All values in the table were calculated with PBE using the unnamed plane-wave code. They cover the maximum gap near the Fermi level, distance to the site's neighbours and change in volume per atom of 9 phosphorus-doped crystals that contain carbon.

| crystal | crystal structure | defect | max. gap near the Fermi level (eV) | mean distance to neighbours (Å) | change in volume (%) |
|---|---|---|---|---|---|
| Si2SnC3 | Cm | P-doped, cell of 24 atoms | 0.807 | 1.88 | −0.68 |
| GeC | wurtzite | P-doped, cell of 48 atoms | 2.306 | 1.85 | −0.63 |
| Al2CS | R3m | P-doped, −3.6% biaxial strain in the (0001) plane, cell of 28 atoms | 0.566 | 2.27 | 0.88 |
| TiSiC2 | R3m | P-doped, cell of 48 atoms | 0.471 | 2.34 | 2.02 |
| HfC | P6_3mc | P-doped, cell of 32 atoms | 0.558 | 2.47 | 2.57 |
| C | diamond | P-doped, cell of 54 atoms | 3.707 | 1.71 | 2.85 |
| Cd2AgCCl | P4mm | P-doped, cell of 40 atoms | 0.709 | 2.52 | 3.66 |
| SiC | P6_3mc | P-doped, cell of 32 atoms | 0.971 | 2.18 | 3.82 |
| Na2MgC2O6 | R-3 | P-doped, cell of 44 atoms | 2.043 | 1.77 | 7.54 |

Crystals with a larger distance to the site's neighbours tend to have a smaller maximum gap near the Fermi level. P-doped Cd2AgCCl and P-doped TiSiC2 do not follow this: P-doped Cd2AgCCl has the larger distance to the site's neighbours (2.52 Å against 2.34 Å), but its maximum gap near the Fermi level is larger (0.709 eV against 0.471 eV). A similar distance to the site's neighbours does not imply a similar maximum gap near the Fermi level: P-doped Si2SnC3 has 1.88 Å and 0.807 eV, P-doped GeC has 1.85 Å and 2.306 eV. The largest distance to the site's neighbours belongs to P-doped Cd2AgCCl and the smallest distance to the site's neighbours to P-doped C.